Computed minimum direct gap, density, minimum optical phonon frequency and volume per atom for crystals that contain sulfur

Listed below are the minimum direct gap, density, minimum optical phonon frequency and volume per atom of 7 crystals that contain sulfur. All values are calculated, with PBE as the method and VASP as the program.

```
crystal    structure  minimum direct gap (eV)  density (g/cm³)  min. optical phonon at Γ (cm⁻¹)  volume per atom (Å³)
BeSO4          F-43m                      6.1            1.937                             -133                 15.01
ZrHf3S8        P-4m2                      0.7            5.951                              -72                 20.54
Pb2SeS          Pmmn                      0.4            7.634                              -32                 28.57
Ag5PS4Cl2       Amm2                      1.6            4.807                               19                 22.15
Mg2HgTe2S       P3m1                      0.3            4.766                               26                 31.15
MgCd2Se2S       Imm2                      1.2            4.431                               42                 27.43
Mg2TeS          P3m1                      1.5            3.055                               63                 28.30
```

Crystals with a larger minimum direct gap tend to have a smaller volume per atom, although the relation is not strict. One departure from the trend concerns Mg2TeS and ZrHf3S8. With a minimum direct gap of 1.5 eV, Mg2TeS lies above ZrHf3S8 at 0.7 eV, but its volume per atom, 28.30 Å³, is larger than that of ZrHf3S8, 20.54 Å³. Negative values appear in the phonon frequency table as a way of recording imaginary frequencies. A structure with such modes cannot be regarded as stable in this form.